## The change in volume per atom and distance to the site's neighbours of point defects in crystals that contain mercury

Calculations with MACE-MPA-0+D3(BJ) in MACE 0.3.16 give the change in volume per atom and distance to the site's neighbours of 14 point defects in crystals that contain mercury, collected in the table.

```
crystal      crystal structure                                                               defect  change in volume (%)  mean distance to neighbours (Å)
ZnHgS2                      Cm                                                             16.7% Al                 -2.85                            2.266
HgS                     P3_221                                            P-doped, cell of 24 atoms                 -1.87                            2.432
Hg5Te3Se2                 Imm2                                                               20% Al                 -1.53                            2.547
ZnHgTeS                   Pmm2                                           As-doped, cell of 32 atoms                 -1.45                            2.487
Hg5Te2Se2S                  Cm                                           Al-doped, cell of 30 atoms                 -0.91                            2.491
CdHgBr4                  P-4m2    Li-doped, +2% biaxial strain in the (001) plane, cell of 24 atoms                 -0.57                            2.548
BaHgGeSe4                 Ama2                                           Si-doped, cell of 28 atoms                 -0.50                            2.301
Zn4HgTe5                   R3m                                                             8.33% Al                 -0.28                            2.654
Hg2TeS                   P-4m2  As-doped, −0.5% biaxial strain in the (001) plane, cell of 32 atoms                  0.46                            2.600
Cd5HgTe4Se2               P3m1                                           Cl-doped, cell of 36 atoms                  0.66                            2.890
LiHgP                      R3m                      12.5% Se, +3% biaxial strain in the (111) plane                  1.07                            2.804
CdHgI4                   P-4m2                                                             12.5% Te                  1.56                            2.779
MgZnHg2S4                 Pmm2                                                               25% As                  2.02                            2.651
CdHgS2                      Cm                                                             16.7% Cl                  2.52                            2.786
```

In most cases, the change in volume per atom is larger where the distance to the site's neighbours is larger. The trend does not hold for Hg5Te3Se2 with 20% Al and Si-doped BaHgGeSe4. Although the distance to the site's neighbours of Hg5Te3Se2 with 20% Al is larger (2.547 Å versus 2.301 Å), its change in volume per atom, -1.53 %, is smaller than that of Si-doped BaHgGeSe4, -0.50 %. Zn4HgTe5 with 8.33% Al and MgZnHg2S4 with 25% As have nearly the same distance to the site's neighbours (2.654 Å and 2.651 Å) but clearly different changes in volume per atom (-0.28 % and 2.02 %).